Point defects in crystals that contain nitrogen, maximum atomic spin moment and gap between filled and empty levels

We calculated maximum atomic spin moment and gap between filled and empty levels for 11 point defects in crystals that contain nitrogen with r2SCAN, running VASP. The values follow.

| crystal | crystal structure | defect | max. spin moment of an atom (μB) | gap between filled and empty levels (eV) |
|---|---|---|---|---|
| AlIn3N4 | P3m1 | In vacancy (site 3 of 3), cell of 31 atoms | 0.572 | 0.4 |
| BaHfN2 | P4/nmm | Ge-doped, cell of 32 atoms | 0.289 | 0.0 |
| AgCNO | R3m | H interstitial, cell of 33 atoms | 0.298 | 0.6 |
| GaBN2 | P3m1 | Pb-doped, cell of 48 atoms | 0.310 | 0.5 |
| CsCSN | Pnma | B-doped, cell of 32 atoms | 0.457 | 0.8 |
| Cu3N | ReO3 type | 11.1% Si | 0.128 | 0.0 |
| SrMg2N2 | P4mm | 25% Cu | 0.360 | 0.3 |
| Ag3SeNO3 | R3c | Br-doped, cell of 32 atoms | 0.191 | 0.0 |
| Si3Ge3N8 | C2 | Sb-doped, cell of 28 atoms | 0.191 | 0.2 |
| YSc3AlN5 | Cm | N interstitial, cell of 51 atoms | 0.208 | 0.2 |
| ScAlInN3 | P3m1 | Zn-doped, cell of 24 atoms | 0.141 | 0.0 |

As a rule, though not in every case, the crystals with a larger maximum atomic spin moment also have a larger gap between filled and empty levels. Ge-doped BaHfN2 and Sb-doped Si3Ge3N8 go against this tendency. The maximum atomic spin moment of Ge-doped BaHfN2 is 0.289 μB and that of Sb-doped Si3Ge3N8 is 0.191 μB, but the gap between filled and empty levels of Ge-doped BaHfN2, 0.0 eV, is smaller than that of Sb-doped Si3Ge3N8, 0.2 eV.